## Table of elastic constant C11 and volume per atom for crystals that contain strontium

These are my PET-OMat-S results from UPET 0.3.1 for 14 crystals that contain strontium, listing the elastic constant C11 and volume per atom of each.

| crystal | structure | C11 (GPa) | volume per atom (Å³) |
|---|---|---|---|
| SrCoNO2 | P4/mmm | 158.65 | 11.66 |
| SrTiNi2As2 | R3m | 159.11 | 18.78 |
| SrPtSi3 | I4mm | 144.92 | 18.83 |
| SrLaNi2S6 | Fm-3m | 126.11 | 19.00 |
| SrZrPd2P2 | R3m | 137.94 | 21.31 |
| SrSi2 | CdI2 type | 115.94 | 23.59 |
| SrRhAs | P6_3/mmc | 131.43 | 23.79 |
| SrAlGaSe4 | P4/nbm | 39.69 | 27.78 |
| SrIn2Si2 | P4mm | 60.75 | 30.51 |
| BaSrMg4 | P6_3mc | 34.69 | 32.41 |
| Sr10As5Br4Cl | R-3m | 55.07 | 33.56 |
| Sr3AsBr3 | Pm-3m | 70.04 | 35.62 |
| Sr2LuIn | Heusler | 24.74 | 35.73 |
| SrLaBi | I4/mmm | 48.64 | 37.13 |

Of all the entries, SrTiNi2As2 comes out with the highest elastic constant C11 (159.11 GPa), while the lowest elastic constant C11 belongs to Sr2LuIn (24.74 GPa). In general, the volume per atom goes down as the elastic constant C11 goes up. Where the elastic constant C11 is higher, the volume per atom tends to be smaller. One case that doesn't fit is Sr3AsBr3 compared with SrAlGaSe4. The elastic constant C11 of Sr3AsBr3 is 70.04 GPa and that of SrAlGaSe4 is 39.69 GPa, but the volume per atom of Sr3AsBr3 (35.62 Å³) is larger than the 27.78 Å³ of SrAlGaSe4. A further case is SrLaBi against BaSrMg4. Although SrLaBi has the higher elastic constant C11 (48.64 GPa vs. 34.69 GPa), the volume per atom of SrLaBi is larger than that of BaSrMg4, 37.13 Å³ vs. 32.41 Å³.